# Calculated degree of spin polarisation near the Fermi level, density of states near the Fermi level and maximum atomic spin moment of crystals that contain vanadium

The following table gives calculated values for 9 crystals that contain vanadium: the degree of spin polarisation near the Fermi level, density of states near the Fermi level and maximum atomic spin moment, obtained with PBE+rVV10L in VASP. The crystal structures were relaxed beforehand with PBE+D3(BJ). Unlike the other columns, the mean atomic mass comes from the formula alone and was not calculated.

```
crystal   structure  mean atomic mass (u)  degree of spin polarisation (%)  DOS within 0.2 eV of the Fermi level (states/eV per atom)  max. spin moment of an atom (μB)
VSnSeS3        P3m1                  57.5                               87                                                       0.26                               1.1
VPtS4          P2/m                  62.4                               74                                                       0.43                               1.1
VPt2Se6        C2/m                 101.7                               66                                                       0.46                               1.5
V2TeS3         P3m1                  54.3                               47                                                       0.60                               0.8
VMoSe2S2      P-6m2                  61.5                               44                                                       0.43                               0.7
VWSe2S2        P3m1                  76.1                               43                                                       0.25                               0.8
VSbAs2I2      P-6m2                  96.1                               34                                                       0.61                               1.0
TaVSe4        P-6m2                  91.3                               24                                                       0.64                               0.9
VTe2      CdI2 type                 102.0                                2                                                       0.67                               0.7
```

On the whole, the degree of spin polarisation near the Fermi level and the density of states near the Fermi level move in opposite directions: where the degree of spin polarisation near the Fermi level is higher, the density of states near the Fermi level is mostly lower. An exception can be seen in VPt2Se6 and VWSe2S2. With a degree of spin polarisation near the Fermi level of 66 % against 43 %, VPt2Se6 has the higher degree of spin polarisation near the Fermi level, and still its density of states near the Fermi level is higher: 0.46 states/eV per atom against 0.25 states/eV per atom for VWSe2S2. The highest density of states near the Fermi level belongs to VTe2, at 0.67 states/eV per atom. The lowest density of states near the Fermi level belongs to VWSe2S2, at 0.25 states/eV per atom.